**Calculated density and mean nearest-neighbour distance of crystals of three elements**

Below are the density and mean nearest-neighbour distance of 13 crystals of three elements. They come from SevenNet-l3i5 calculations in SevenNet 0.13.0. The mean atomic mass comes from the chemical formula, not from the calculations.

```
crystal    structure  density (g/cm³)  mean nearest-neighbour distance (Å)  mean atomic mass (u)
Ca2CuO3         Immm             4.14                               2.0646                    32
KTlBr2         P-3m1             4.32                               3.3792                   101
MgZn3O4        I-42m             4.78                               1.9949                    36
SrGaGe         P-6m2             4.98                               2.8162                    77
GaCuF4          R-3m             5.13                               2.0672                    35
ZrVB2         P4/mmm             5.37                               2.3206                    41
CsLuS2          R-3m             5.48                               2.9168                    93
CrFeB2        I4_1md             6.49                               1.9560                    32
TiTaO4        Pmn2_1             7.02                               1.9685                    49
Co3IrSi4          R3             8.60                               2.3554                    60
TaGaC2        P6_3mc             8.61                               2.0324                    69
CuAu2Ge3       P-3m1             9.99                               2.6115                   113
Co3Ni2Pd5       P3m1            10.24                               2.5659                    83
```

In most cases, a higher mean atomic mass goes with a larger mean nearest-neighbour distance. Compare TiTaO4 with Ca2CuO3. The mean atomic mass of TiTaO4 is higher, at 49 u against 32 u. But its mean nearest-neighbour distance is smaller, at 1.9685 Å against 2.0646 Å. For mean nearest-neighbour distance, KTlBr2 stands at the top with 3.3792 Å. CrFeB2 stands at the bottom with 1.9560 Å.